### Electron affinity, ionisation energy and minimum direct gap of films that contain zinc

This file holds electron affinity, ionisation energy and minimum direct gap for 7 films that contain zinc. The values come from WC calculations run in GPAW. The crystal structures were relaxed with PBE before these calculations.

| crystal | crystal structure | film | electron affinity (eV) | ionisation energy (eV) | minimum direct gap (eV) |
|---|---|---|---|---|---|
| MgZn2CdTe4(010) | Cm | 4.5 Å | 3.075 | 5.556 | 2.48 |
| ZnS(11-20) | wurtzite | 3.8 Å | 3.101 | 6.390 | 3.29 |
| Zn2SeS(11-20) | R3m | 4.0 Å | 3.208 | 6.034 | 2.83 |
| ZnTe(11-20) | wurtzite | 8.7 Å | 3.475 | 5.422 | 1.95 |
| MgZnO2(11-20) | R3m | 6.5 Å | 3.687 | 5.683 | 2.11 |
| ZnSe2(110) | Pa-3 | 4.5 Å | 4.220 | 5.211 | 1.16 |
| ZnBi2O6(001) | P4_2/mnm | 5.0 Å | 6.074 | 6.431 | 0.61 |

The minimum direct gap is largest for ZnS(11-20) and smallest for ZnBi2O6(001). The values are 3.29 eV and 0.61 eV. Sorting by minimum direct gap roughly reverses the order by electron affinity. Crystals with a larger minimum direct gap mostly have a smaller electron affinity. Compare ZnS(11-20) and MgZn2CdTe4(010). ZnS(11-20) has the larger minimum direct gap, 3.29 eV against 2.48 eV. But its electron affinity is larger, 3.101 eV against 3.075 eV.